### Point defects in crystals that contain calcium: computed maximum shift of a host atom and defect formation energy

Below are the maximum shift of a host atom and defect formation energy of 10 point defects in crystals that contain calcium. These were computed, not measured. We used PET-OMAD-S as run in UPET 0.3.1.

| crystal | crystal structure | defect | max. shift of a host atom (Å) | defect formation energy (eV) |
|---|---|---|---|---|
| CaMgSi2Ge2 | R3m | Ge-on-Si antisite (site 1 of 2), cell of 24 atoms | 0.080 | -0.116 |
| CaMg2 | P6_3/mmc | Ca-on-Mg antisite (12-fold site), cell of 36 atoms | 0.120 | 0.833 |
| CaCuO2 | P4/mmm | Cu vacancy, cell of 31 atoms | 0.139 | 1.272 |
| Ba2CaNb4PbO12 | I4/mmm | Nb vacancy, cell of 39 atoms | 0.594 | 1.649 |
| CaZnBiF | P4/nmm | Bi interstitial, cell of 33 atoms | 1.417 | 2.168 |
| Ca3Ag3SbAs2 | P-62m | Ag-on-As antisite, cell of 27 atoms | 0.058 | 2.557 |
| CaAl2Si2 | P-3m1 | Al-on-Ca antisite, +1% biaxial strain in the (0001) plane, cell of 30 atoms | 0.163 | 2.565 |
| CaCu5 | P6/mmm | Ca vacancy, cell of 35 atoms | 0.230 | 2.608 |
| CaCuP | P6_3/mmc | Ca vacancy, cell of 23 atoms | 0.070 | 3.812 |
| CaIr2 | cubic Laves | Ca vacancy, cell of 23 atoms | 0.128 | 3.854 |

In these crystals, the defect formation energy did not follow the maximum shift of a host atom in any clear way. The defect energies were for neutral defects, with atoms exchanged with the pure elements.